Calculated minimum direct gap and formation energy of crystals of space group C2/m that contain selenium

We calculated the minimum direct gap and formation energy of 12 crystals of space group C2/m that contain selenium with r2SCAN, using GPAW, and collect the results in the table below. The mean atomic mass is determined by the composition and is therefore not an outcome of the calculations.

| crystal | mean atomic mass (u) | minimum direct gap (eV) | formation energy (eV/atom) |
|---|---|---|---|
| Pb6Te2SeS3 | 139.46 | 0.779 | -0.6010 |
| Ge5TeSe4 | 80.66 | 0.161 | -0.1073 |
| NaPSe2 | 52.98 | 0.893 | -0.5787 |
| Pb8Se5S3 | 134.29 | 0.605 | -0.6738 |
| Cs2SnSe3 | 103.57 | 2.247 | -1.1150 |
| Cs2PbSe3 | 118.32 | 1.373 | -0.9635 |
| KHgSe | 106.22 | 1.093 | -0.8225 |
| SnPb3Te2Se2 | 144.18 | 0.542 | -0.5041 |
| Cs2GeSe3 | 95.89 | 2.131 | -1.0746 |
| Hg2Pb3Se5 | 141.76 | 0.529 | -0.4463 |
| TlAg3Se2 | 114.32 | 0.725 | -0.2162 |
| Pb4SeS3 | 125.49 | 0.646 | -0.6788 |

For the majority of entries, a crystal whose minimum direct gap is larger than that of another has a lower formation energy. This trend is not without exceptions. NaPSe2 has a larger minimum direct gap than Pb4SeS3 (0.893 eV against 0.646 eV), yet its formation energy is higher (-0.5787 eV/atom against -0.6788 eV/atom). Separating the 3 crystals that contain caesium from the rest gives mean values of the formation energy of -1.0510 eV/atom and -0.5143 eV/atom, respectively.